This table gives the mean nearest-neighbour distance and density of 13 crystals of space group R-3m, as obtained from PET-MAD-S 1.6 calculations carried out in UPET 0.3.1. Unlike the other columns, the mean atomic mass does not come from the calculations but simply from the formula.

```
crystal   mean nearest-neighbour distance (Å)  density (g/cm³)  mean atomic mass (u)
AgPt                                   2.7784             15.6                 151.5
HfTa                                   3.0602             14.7                 179.7
TaAgN2                                 2.0937              9.8                  79.2
ZrHf                                   3.1898              9.7                 134.9
ScTaC2                                 2.2502              8.8                  62.5
Hf3Si3N8                               1.8826              8.1                  52.3
SrAg4As2                               2.7748              7.5                  95.6
Zn6AlBi                                2.6414              7.3                  78.5
GaAgO2                                 2.0212              7.3                  52.4
V5CN4                                  2.0385              6.2                  32.3
ScNbC2                                 2.2608              5.7                  40.5
ScVC2                                  2.1514              4.7                  30.0
Mg4SiGe                                2.7439              2.6                  33.0
```

The mean nearest-neighbour distance is largest for ZrHf (3.1898 Å) and smallest for Hf3Si3N8 (1.8826 Å). Looking down the table, one sees that the mean atomic mass mostly follows the mean nearest-neighbour distance: crystals with a larger mean nearest-neighbour distance usually have a higher mean atomic mass. Mg4SiGe is an exception to this trend: its mean nearest-neighbour distance is larger than that of TaAgN2 (2.7439 Å against 2.0937 Å), yet its mean atomic mass is lower (33.0 u against 79.2 u). The mean nearest-neighbour distance goes up at some steps and down at others in the series ScVC2 2.1514 Å, ScNbC2 2.2608 Å, ScTaC2 2.2502 Å, in which one element moves down its group while the rest stays the same.